### Calculated density and shortest interatomic distance of crystals of space group I4/mmm

The table below lists density and shortest interatomic distance for 10 crystals of space group I4/mmm, all calculated with PBEsol in the unnamed code.

| crystal | density (g/cm³) | shortest distance (Å) |
|---|---|---|
| SiO2 | 1.89 | 1.607 |
| K2NiO2 | 2.90 | 1.683 |
| Sr3Ru2O7 | 6.28 | 1.922 |
| Sr3Ti2O7 | 5.12 | 1.943 |
| KFe2As2 | 5.31 | 2.306 |
| LaRu2P2 | 7.84 | 2.317 |
| BaNi2As2 | 6.97 | 2.330 |
| BaMn2As2 | 6.80 | 2.372 |
| MoSi2 | 6.35 | 2.580 |
| WSi2 | 9.94 | 2.587 |

A larger shortest interatomic distance goes, on the whole, with a higher density. Against the trend, MoSi2 combines a larger shortest interatomic distance than LaRu2P2 (2.580 Å versus 2.317 Å) with a lower density (6.35 g/cm³ versus 7.84 g/cm³).